Each row below is one of 9 crystals that contain lutetium, with its band gap, refractive index, elastic constant C13 and mean nearest-neighbour distance as calculated by VASP using PBE.

| crystal | band gap (eV) | long-wavelength refractive index | C13 (GPa) | mean nearest-neighbour distance (Å) |
|---|---|---|---|---|
| LuBiO3 (P3m1) | 1.975 | 2.47 | 96.89 | 2.2959 |
| KLuS2 (R-3m) | 2.348 | 2.21 | 23.54 | 2.8387 |
| LaLuSO2 (P3m1) | 2.607 | 2.04 | 20.62 | 2.2396 |
| LuTaO4 (I-4m2) | 2.631 | 2.10 | 119.97 | 2.0187 |
| LuNbSi2O8 (I-4m2) | 2.718 | 2.13 | 128.76 | 1.7244 |
| LuGaO3 (R3c) | 3.046 | 2.12 | 74.72 | 2.0117 |
| LaLuGa2O6 (P4/mmm) | 3.151 | 2.23 | 111.38 | 2.0858 |
| LuSc2AlO6 (R3) | 4.418 | 2.09 | 109.24 | 2.0060 |
| LuYO3 (R3c) | 4.545 | 2.02 | 91.72 | 2.1959 |

The elastic constant C13 spans from 20.62 GPa for LaLuSO2 up to 128.76 GPa for LuNbSi2O8. There is a general trend in the table for the mean nearest-neighbour distance to be smaller where the elastic constant C13 is higher. The trend does not hold for LuBiO3 and LuGaO3. LuBiO3 has a higher elastic constant C13 than LuGaO3 (96.89 GPa and 74.72 GPa). Its mean nearest-neighbour distance of 2.2959 Å is still larger than the 2.0117 Å of LuGaO3. The same happens with LuTaO4 and LuSc2AlO6. Although LuTaO4 has a higher elastic constant C13 than LuSc2AlO6 (119.97 GPa versus 109.24 GPa), its mean nearest-neighbour distance of 2.0187 Å is larger than that of LuSc2AlO6, which is 2.0060 Å.